Here you will find 17 crystals that contain nickel, each with its maximum atomic spin moment, degree of spin polarisation near the Fermi level, density of states near the Fermi level and Fermi velocity as calculated in SIESTA at the optB88-vdW level.

```
crystal             max. spin moment of an atom (μB)  degree of spin polarisation (%)  DOS within 0.2 eV of the Fermi level (states/eV per atom)  mean Fermi velocity (×10⁵ m/s)
CoNiPd2 (Cm)                                   1.921                             77.5                                                        1.2                           2.471
ZnFeNi2 (Pmmm)                                 2.670                             53.1                                                        0.7                           3.600
FeCo2Ni (P4/mmm)                               2.676                             61.2                                                        0.9                           3.279
Co2NiCu (P4/mmm)                               1.669                             76.1                                                        1.4                           2.376
FeNi (P4/mmm)                                  2.567                             41.6                                                        0.6                           4.691
TiCo2Ni (P4/mmm)                               0.787                             43.5                                                        1.0                           2.308
CoNiRu2 (Cm)                                   0.996                             18.6                                                        1.4                           3.039
CoNiCu (Imm2)                                  1.596                             74.2                                                        1.2                           2.254
CoNi (R-3m)                                    1.584                             72.4                                                        1.1                           3.304
CoNiCu2 (Cm)                                   1.586                             63.0                                                        0.9                           2.601
CoNi2Sn (Heusler)                              1.432                             64.1                                                        1.6                           1.892
FeCoNiPt (Pmmm)                                2.932                             49.8                                                        0.7                           3.608
MnCo2Ni (P4/mmm)                               2.341                             36.8                                                        1.6                           2.166
FeNi3 (Cu3Au type)                             2.917                             59.9                                                        0.8                           2.892
MnNi (CsCl type)                               3.455                             62.1                                                        0.8                           3.556
Co2NiRu (P4/mmm)                               1.268                              3.3                                                        1.5                           2.765
CoNiPt2 (Cm)                                   1.869                             61.3                                                        1.2                           2.663
```

A higher density of states near the Fermi level tends to come with a lower Fermi velocity in this table. It does not hold for CoNiRu2 and TiCo2Ni. Here the crystal with the higher density of states near the Fermi level, CoNiRu2 (1.4 states/eV per atom against 1.0 states/eV per atom), is also the one whose Fermi velocity is higher (3.039 ×10⁵ m/s against 2.308 ×10⁵ m/s). Of all the crystals listed, FeNi comes out with the highest Fermi velocity (4.691 ×10⁵ m/s), while CoNi2Sn has the lowest (1.892 ×10⁵ m/s).